# The defect formation energy and outward shift of the neighbours of point defects in crystals that contain nitrogen

What follows is a table of 17 point defects in crystals that contain nitrogen. For each, the defect formation energy and outward shift of the neighbours come from calculations with PBEsol, carried out in the unnamed plane-wave code.

```
crystal     crystal structure                                               defect  defect formation energy (eV)  mean outward shift of neighbours (Å)
Al2In2P3N                P3m1     N-on-P antisite (next to 4 Al), cell of 32 atoms                         -0.04                                -0.323
Si2Ge3SnN8                R3m  N vacancy (next to 3 Ge and 1 Sn), cell of 27 atoms                          1.71                                -0.081
Si3N4                   I-43d                          N vacancy, cell of 27 atoms                          5.36                                -0.063
Zr2HfTi2N5                 Cm    Ti-on-Zr antisite (site 2 of 2), cell of 30 atoms                          0.14                                -0.053
Zr2Hf3N5                 R-3m                  Hf-on-Zr antisite, cell of 30 atoms                          0.11                                -0.030
Zr2HfTiN4                P2/m                  Ti-on-Hf antisite, cell of 32 atoms                          0.14                                -0.029
TaWN2                   P-6m2                          N vacancy, cell of 35 atoms                          1.73                                -0.014
HfTaN2                   Amm2            N vacancy (site 1 of 2), cell of 35 atoms                          3.10                                -0.002
Ta3Nb3C2N4                 Cm  C vacancy (next to 2 Nb and 4 Ta), cell of 35 atoms                          1.38                                 0.016
ScInN2                 P4/mmm  N vacancy (next to 4 In and 2 Sc), cell of 31 atoms                          1.77                                 0.021
Zr5HfN6                  P2/m            N vacancy (site 4 of 4), cell of 23 atoms                          3.39                                 0.053
Ti3CN2                   C2/m           Ti vacancy (site 2 of 4), cell of 35 atoms                          5.20                                 0.071
SiGe5N8                    Cc           Ge vacancy (site 3 of 5), cell of 27 atoms                          9.45                                 0.088
ZrHfN2                     Pm           Hf vacancy (site 3 of 3), cell of 23 atoms                          3.03                                 0.106
Zr3HfCN3                 Pmmm                         Hf vacancy, cell of 31 atoms                          3.71                                 0.108
Sc2GaIn2N5                R3m           In vacancy (site 2 of 2), cell of 29 atoms                          4.51                                 0.132
Sc5InN6                  P2/m           Sc vacancy (site 2 of 3), cell of 23 atoms                          9.75                                 0.135
```

As a rule of thumb, the defect formation energy follows the outward shift of the neighbours here. A crystal whose outward shift of the neighbours is larger mostly has a defect formation energy that is higher. Compare the N vacancy in ScInN2 and the N vacancy in Si3N4: the outward shift of the neighbours is larger for the N vacancy in ScInN2 (0.021 Å, against -0.063 Å), while the defect formation energy is lower (1.77 eV, against 5.36 eV). These defects carry no charge, and their energies are calculated for atoms exchanged with the pure elements.